## Mean nearest-neighbour distance and bulk modulus for a set of crystals of space group Pmm2: calculated values

Calculations with LDA in CP2K were carried out for 11 crystals of space group Pmm2. The table gives the resulting mean nearest-neighbour distance and bulk modulus.

| crystal | mean nearest-neighbour distance (Å) | bulk modulus (GPa) |
|---|---|---|
| GeSn2C | 2.2033 | 79.36 |
| Si7Sn | 2.3571 | 87.89 |
| GaTlAsP | 2.4504 | 65.78 |
| SiGe2Sn | 2.4565 | 68.04 |
| Zn4Te3Se | 2.5194 | 58.53 |
| ZnHgTeSe | 2.5459 | 56.16 |
| AlGaIn2Sb2As2 | 2.5592 | 56.58 |
| CdHgTeS | 2.6074 | 53.87 |
| Al2GaInSb4 | 2.6501 | 53.78 |
| In4Sb3P | 2.6695 | 50.95 |
| SnPbSeS | 2.8245 | 52.23 |

The mean nearest-neighbour distance ranges from 2.2033 Å for GeSn2C to 2.8245 Å for SnPbSeS. As a rule, the crystals whose mean nearest-neighbour distance is larger are those whose bulk modulus is lower. The tendency is not without exceptions. The tendency does not hold for Si7Sn and GeSn2C: with 2.3571 Å the mean nearest-neighbour distance of Si7Sn is larger than the 2.2033 Å of GeSn2C, while the bulk modulus of Si7Sn, 87.89 GPa, is higher than that of GeSn2C, 79.36 GPa.